# Worked example: density, elastic constant C33 and minimum optical phonon frequency for crystals that contain molybdenum

We consider 19 crystals that contain molybdenum. For each of them, density, elastic constant C33 and minimum optical phonon frequency were calculated with PET-OMAD-S, using UPET 0.3.1.

```
crystal      structure  density (g/cm³)  C33 (GPa)  min. optical phonon at Γ (cm⁻¹)
HfMoCO            P3m1            11.27     478.57                           133.29
AgMo            P4/nmm            10.46     163.12                            84.22
HfMoN            I-4m2            12.13     245.70                           144.48
Na2ZrMoO6           R3             4.51     182.85                            89.31
MoSiC             I4mm             6.47     267.94                           182.76
Ta3VMoC5           R3m            12.02     452.21                            78.70
MoSiC2           P-4m2             5.35     339.02                            79.59
W4Mo3           I4/mmm            15.62     441.96                            77.13
TaMo2           I4/mmm            12.89     369.83                           160.68
HfMoAsC           P3m1            10.65     372.84                           115.51
Hf4Ta5MoSi6         P3            11.90     348.82                            60.07
RuMoN2        P6_3/mmc             9.61     612.99                            80.71
InMo3Te3        P6_3/m             7.55     176.74                            36.34
NbMo2CN2         P-6m2             8.79     696.59                           162.53
NbIr6Mo          P-6m2            19.35     654.96                           100.17
TaMo            P4/nmm            14.02     319.57                           124.92
WMoB4             R-3m             9.89     630.44                           103.28
Ti2Al5Mo        P4/mmm             4.42     185.90                           139.39
ScTi6Mo          P-6m2             5.24     181.11                            80.90
```

Does the minimum optical phonon frequency follow the elastic constant C33? For these crystals, no clear pattern emerges.